Calculations with PET-OMAD-S+D3(BJ), carried out in UPET 0.3.1, provide the mean nearest-neighbour distance and density of the 9 crystals that contain phosphorus listed below. Unlike the other columns, the mean atomic mass derives from the chemical formula alone.

```
crystal       structure  mean atomic mass (u)  mean nearest-neighbour distance (Å)  density (g/cm³)
Ga4As2PN           Ama2                  59.2                                 2.13             5.44
ZrHfGa2P4F2        Imm2                  57.1                                 2.31             5.19
B2SbP             P-4m2                  43.6                                 2.04             5.16
ZnSnP2            I-42d                  61.5                                 2.37             4.73
CaMgPb2P4        P222_1                  75.3                                 2.58             4.58
SrPbPI             Pmm2                 113.2                                 2.84             4.55
ZnSiAsP      I2_12_12_1                  49.8                                 2.29             4.27
AlB3P4            P-4m2                  22.9                                 2.01             2.90
BPO4                I-4                  17.6                                 1.48             2.81
```

As a rule, though not without exceptions, the crystals with the higher mean atomic mass are also those with the larger mean nearest-neighbour distance. One exception is Ga4As2PN, compared with ZrHfGa2P4F2. Although the mean atomic mass of Ga4As2PN is higher (59.2 u against 57.1 u), its mean nearest-neighbour distance (2.13 Å) is smaller than that of ZrHfGa2P4F2 (2.31 Å).